Listed are 9 crystals that contain niobium with their Young's modulus and density, as calculated with PET-OMat-S in UPET.

```
crystal,structure,Young's modulus (GPa),density (g/cm³)
ScNbSn2,Pmn2_1,89,7.0
NbAl2Ru,I-4m2,124,6.7
TiNbAl3Co3,P-4m2,148,6.0
NbGaRhRu,P4mm,153,10.1
Ti2NbAl5,Pmm2,180,4.2
NbPtIrMo5,Pmm2,204,12.5
NbCo2Ru,P4/mmm,293,9.9
NbCr4C5,R-3m,351,6.6
Nb2CrWN4,Amm2,451,9.7
```

- The highest density is found for NbPtIrMo5 and the lowest density for Ti2NbAl5, at 12.5 g/cm³ and 4.2 g/cm³.
- The Young's modulus varies without clear regard to the density.
- Separating the 3 crystals that contain aluminium gives a mean density of 5.6 g/cm³ for them and 9.3 g/cm³ for the rest.

Calculations of this kind do not show whether all of these crystals can be made, and some exist only on paper.